For 8 crystals of space group P-62m that contain germanium, the table gives the lattice parameter a and density as calculated with PET-MAD-S 1.6 in UPET. Mean atomic masses are obtained from the formulas alone and are not results of the calculations.

| crystal | a (Å) | density (g/cm³) | mean atomic mass (u) |
|---|---|---|---|
| K4GeCS6 | 6.889 | 2.134 | 36 |
| Y3GeF5 | 6.930 | 4.545 | 48 |
| Ge5C | 6.520 | 5.579 | 63 |
| Zr3Cu4Ge2 | 6.386 | 7.874 | 75 |
| TiPdGe | 6.545 | 8.085 | 76 |
| Ta3V7Ge6 | 7.377 | 9.499 | 83 |
| Pd6SiGe2 | 6.615 | 10.197 | 90 |
| Pd2Ge | 6.658 | 10.498 | 95 |

The ranking by density is identical to the ranking by mean atomic mass for every crystal in the table. Among these crystals, Pd2Ge has the highest density, at 10.498 g/cm³, and K4GeCS6 the lowest density, at 2.134 g/cm³.